## Point defects in crystals that contain platinum compared by maximum gap near the Fermi level, defect formation energy, maximum shift of a host atom and outward shift of the neighbours

The table below lists the maximum gap near the Fermi level, defect formation energy, maximum shift of a host atom and outward shift of the neighbours of 7 point defects in crystals that contain platinum, all calculated with PBE in CP2K.

| crystal | crystal structure | defect | max. gap near the Fermi level (eV) | defect formation energy (eV) | max. shift of a host atom (Å) | mean outward shift of neighbours (Å) |
|---|---|---|---|---|---|---|
| PtSe2 | – | Pt-on-Se antisite, sheet, cell of 36 atoms | 1.380 | 1.5 | 0.028 | 0.007 |
| KPt2Se3 | R-3m | K vacancy, cell of 23 atoms | 0.866 | 2.7 | 0.080 | -0.019 |
| K2PtC2 | P-3m1 | Pt vacancy, cell of 29 atoms | 0.980 | 2.1 | 0.117 | -0.001 |
| PtSnSeS3 | Ima2 | Se-on-S antisite (next to 2 Pt and 1 Sn), cell of 24 atoms | 0.509 | 0.1 | 0.043 | 0.020 |
| Rb2PtBr6 | Fm-3m | Br vacancy, cell of 35 atoms | 0.445 | 1.4 | 0.197 | -0.028 |
| PdPtS4 | – | Pt vacancy, sheet, cell of 35 atoms | 0.535 | 4.6 | 1.141 | -0.352 |
| PtS | P4_2/mmc | S-on-Pt antisite, −0.75% biaxial strain in the (001) plane, cell of 32 atoms | 0.284 | 0.7 | 0.050 | 0.028 |

The highest defect formation energy here belongs to the Pt vacancy in PdPtS4, at 4.6 eV. The lowest defect formation energy belongs to the Se-on-S antisite in PtSnSeS3, at 0.1 eV. Broadly, the crystals with a higher defect formation energy are the ones with a smaller outward shift of the neighbours, though there are exceptions. The Pt vacancy in K2PtC2 and the Br vacancy in Rb2PtBr6 go against it. The defect formation energy of the Pt vacancy in K2PtC2 is higher than that of the Br vacancy in Rb2PtBr6 (2.1 eV and 1.4 eV), but the outward shift of the neighbours of the Pt vacancy in K2PtC2 is larger: -0.001 Å compared with -0.028 Å.